## Calculated change in volume per atom and distance to the site's neighbours for germanium-doped crystals that contain sulfur

I ran r2SCAN calculations in VASP for 12 germanium-doped crystals that contain sulfur, and the table collects the resulting change in volume per atom and distance to the site's neighbours.

| crystal | crystal structure | defect | change in volume (%) | mean distance to neighbours (Å) |
|---|---|---|---|---|
| In4CdSb4S | R3m | Ge-doped, cell of 30 atoms | -1.518 | 2.6166 |
| CuBS2 | I-42d | Ge-doped, cell of 32 atoms | 4.918 | 2.3511 |
| Cu3AsS4 | P-43m | Ge-doped, cell of 32 atoms | -0.431 | 2.2658 |
| CuAsS | Pnma | Ge-doped, cell of 24 atoms | -0.187 | 2.4150 |
| PdSbS | P2_13 | Ge-doped, cell of 24 atoms | -1.737 | 2.4998 |
| AlCuS2 | I-42d | Ge-doped, cell of 32 atoms | 1.282 | 2.4128 |
| CuInS2 | I-42d | Ge-doped, cell of 32 atoms | -0.501 | 2.4509 |
| ZnAg2SnS4 | I-4 | Ge-doped, cell of 32 atoms | -1.676 | 2.2433 |
| SiS2 | P2_1/c | Ge-doped, cell of 36 atoms | 0.696 | 2.2295 |
| BeAg2SnS4 | I-4 | Ge-doped, cell of 32 atoms | -1.761 | 2.2453 |
| Ag3AsS4 | P-43m | Ge-doped, cell of 32 atoms | -0.408 | 2.2313 |
| PtS | P4_2/mmc | Ge-doped, cell of 32 atoms | 0.724 | 2.3840 |

Ge-doped CuBS2 has the largest change in volume per atom, at 4.918 %, while Ge-doped BeAg2SnS4 has the smallest, at -1.761 %. The change in volume per atom does not say much about the distance to the site's neighbours here. The two do not follow any clear pattern. Splitting the table helps here: the 5 crystals that contain copper average 1.016 % in change in volume per atom, the others -0.811 %.